### Crystals that contain tantalum: mean nearest-neighbour distance and formation energy

This table records the mean nearest-neighbour distance and formation energy calculated for 16 crystals that contain tantalum. VASP was used with PBE throughout.

\begin{tabular}{lrrr}
\hline
crystal & structure & mean nearest-neighbour distance (Å) & formation energy (eV/atom) \\
\hline
ZrTa2Nb2WN6 & P-6 & 2.09 & -1.1064 \\
Ta3SbSe10 & P4mm & 2.47 & -0.1431 \\
TaSi2 & I4/mmm & 2.69 & -0.4013 \\
Ta2O5 & C2/c & 1.91 & -2.8456 \\
LaScTa2O8 & C2 & 1.98 & -3.1586 \\
Sr2TaAlO6 & P4/mmm & 2.10 & -3.0307 \\
TiTa3NbC5 & Imm2 & 2.21 & -0.7228 \\
HfTiTa2N4 & Pmm2 & 2.20 & -1.3816 \\
Ta2SiGe & Pmm2 & 2.69 & -0.1987 \\
TaNb2N3 & Cmcm & 2.21 & -1.1246 \\
HfTaC2 & Cm & 2.26 & -0.8621 \\
TiTa2Si4Ge2 & C2 & 2.59 & -0.4221 \\
Ta2Sb & P6\_3/mmc & 2.81 & 0.2608 \\
Ta2MoS8 & Cmmm & 2.34 & -0.4199 \\
TaV2WCN3 & P3m1 & 2.13 & -0.6531 \\
Ta2NbBiO10 & Pm & 1.93 & -2.2325 \\
\hline
\end{tabular}

Crystals with a larger mean nearest-neighbour distance mostly had a higher formation energy as well. The tendency did not hold for TaNb2N3 and TaV2WCN3. TaNb2N3 had a mean nearest-neighbour distance of 2.21 Å and a formation energy of −1.1246 eV/atom, while TaV2WCN3 had 2.13 Å and −0.6531 eV/atom, so the larger mean nearest-neighbour distance came with the lower formation energy. No crystal in the table had a formation energy above that of Ta2Sb, which was 0.2608 eV/atom, or below that of LaScTa2O8, which was −3.1586 eV/atom. Of the crystals in the table, 4 contain oxygen. Their formation energy averaged −2.8169 eV/atom, whereas the others averaged −0.5979 eV/atom. For Sr2TaAlO6 the mean nearest-neighbour distance was 2.10 Å and the formation energy −3.0307 eV/atom. For TaV2WCN3 the mean nearest-neighbour distance was almost the same, 2.13 Å, while the formation energy was clearly different, −0.6531 eV/atom.